Films that contain phosphorus compared by band gap and electron affinity

Using HSE06 in VASP 6.6.1, we obtained the band gap and electron affinity of 19 films that contain phosphorus. The table shows them. The crystal structures were relaxed with r2SCAN beforehand.

```
crystal           crystal structure    film  band gap (eV)  electron affinity (eV)
ZnIn4P4S(11-20)                 R3m   6.2 Å           1.34                    4.33
In3As2P(100)                  I-4m2   4.3 Å           2.25                    3.27
Sr2Au2AsP(11-20)              P-6m2  11.0 Å           0.45                    3.47
Al4GaAsP4(11-20)                R3m   5.8 Å           1.10                    4.87
In3SbP2(010)                   Imm2  12.9 Å           1.12                    3.84
AlIn2P2N(11-20)                P3m1   5.8 Å           1.50                    4.17
In3SbAsP(010)                    Cm   8.9 Å           1.63                    3.64
P3N5(100)                      Imm2   3.9 Å           0.53                    4.70
Al2In2P3N(11-20)               P3m1   9.6 Å           1.56                    4.11
B5Sb2AsP2(11-20)                R3m   6.9 Å           1.02                    4.50
AlP(110)                zinc blende  17.4 Å           1.89                    4.28
Al5As3P2(100)                 I-4m2   7.9 Å           1.93                    4.03
AlGa3PN3(010)                    Cm   8.3 Å           2.30                    3.37
In2AsP(001)                   P2_13  11.1 Å           1.09                    4.18
OsP2(010)                      Pnnm   8.8 Å           0.70                    4.97
AlGaIn2P4(010)                   Cm  10.0 Å           1.79                    4.02
SrCaPCl(110)                 P4/mmm   6.1 Å           2.02                    1.99
AlGeP(11-20)                   P3m1   3.9 Å           1.63                    3.98
AlIn2SbP2(010)                 Imm2   6.4 Å           0.40                    4.56
```

For band gap, AlGa3PN3(010) stands at the top with 2.30 eV. AlIn2SbP2(010) stands at the bottom with 0.40 eV. Crystals with a larger band gap tend to have a smaller electron affinity. Compare AlP(110) with Sr2Au2AsP(11-20). The band gap of AlP(110) is larger, at 1.89 eV against 0.45 eV. But its electron affinity is larger, at 4.28 eV against 3.47 eV.